**A computational survey of band gaps in crystals with the rock-salt structure**

Using Elk 10.4.9 at the WC level, we have calculated the band gaps of 10 crystals with the rock-salt structure. The results are collected in the table below. Structural relaxation was carried out beforehand at the PBEsol level. Unlike the other columns, the mean atomic mass is determined by the formula and not by calculation.

```
crystal	mean atomic mass (u)	band gap (eV)
MgO	20.2	4.677
AlN	20.5	4.569
MgS	28.2	2.772
KCl	37.3	5.182
MgSe	51.6	1.811
GeS	52.3	0.000
YO	52.5	0.000
ZrN	52.6	0.000
MgTe	76.0	0.477
LaAs	106.9	0.000
```

- For MgO 4.677 eV, MgS 2.772 eV, MgSe 1.811 eV, MgTe 0.477 eV, where one element moves down its group while the rest of the composition is unchanged, each step lowers the band gap.
- In broad terms, the band gap tends to be smaller where the mean atomic mass is higher.
- One exception is MgTe relative to GeS. The mean atomic mass is 76.0 u for MgTe and 52.3 u for GeS, but the band gap of MgTe, 0.477 eV, is larger than the 0.000 eV of GeS.
- Another deviation concerns KCl and AlN. Although the mean atomic mass of KCl is higher (37.3 u versus 20.5 u), its band gap is larger (5.182 eV versus 4.569 eV).